Crystals of space group Fm-3m that contain oxygen: calculated effective electron mass, minimum direct gap and effective hole mass

Below we give the effective electron mass, minimum direct gap and effective hole mass for 11 crystals of space group Fm-3m that contain oxygen, as calculated with r2SCAN in GPAW 26.7.0. Unlike the other columns, the mean atomic mass is not a calculated result. It follows from the formula alone.

| crystal | electron mass (mₑ) | mean atomic mass (u) | minimum direct gap (eV) | hole mass (mₑ) |
|---|---|---|---|---|
| Sr2YSbO6 | 0.4 | 48 | 4.71 | 1.356 |
| Sr2ZrSnO6 | 0.4 | 48 | 5.00 | 1.248 |
| Ba2BiSbO6 | 0.3 | 70 | 3.37 | 0.641 |
| Ba2HfTiO6 | 0.7 | 60 | 2.85 | 1.192 |
| Ba2ZrSnO6 | 0.4 | 58 | 4.81 | 1.191 |
| Sr2ZrTiO6 | 0.6 | 41 | 2.92 | 1.249 |
| ZnWPb2O6 | 1.4 | 76 | 3.23 | 0.529 |
| Ba2ZnTeO6 | 0.2 | 56 | 1.60 | 1.256 |
| Sr2ZrHfO6 | 0.5 | 54 | 4.10 | 1.280 |
| ZrTiPb2O6 | 0.8 | 65 | 2.89 | 0.471 |
| Sr2TaInO6 | 1.8 | 57 | 4.90 | 1.305 |

The table spans effective hole mass values between 0.471 mₑ, for ZrTiPb2O6, and 1.356 mₑ, for Sr2YSbO6. A larger effective hole mass mostly goes with a lower mean atomic mass in this set. One exception is Sr2TaInO6: its effective hole mass is larger than that of Sr2ZrSnO6 (1.305 mₑ against 1.248 mₑ), yet its mean atomic mass is higher (57 u against 48 u). The mean atomic mass separates Sr2ZrTiO6 (41 u) from Ba2ZnTeO6 (56 u), even though their effective hole mass nearly matches (1.249 mₑ and 1.256 mₑ). Averaged over the 5 crystals that contain strontium, the effective hole mass is 1.288 mₑ. The other crystals give a mean of 0.880 mₑ.